I calculated the band gaps of 6 crystals of space group P1 with LDA, using the unnamed plane-wave code, and the values are collected in the table below. The mean atomic mass I list is simply worked out from the formula of each crystal.

| crystal | band gap (eV) | mean atomic mass (u) |
|---|---|---|
| Ta | 0.0 | 180.95 |
| GaAlN2 | 3.2 | 31.18 |
| NbON | 1.5 | 40.97 |
| ScAl3N4 | 3.3 | 22.74 |
| AlN | 4.3 | 20.49 |
| H | 8.4 | 1.01 |

I get the largest band gap for H (8.4 eV) and the smallest band gap for Ta (0.0 eV). The ranking by band gap is the ranking by mean atomic mass turned upside down, for every crystal in the table.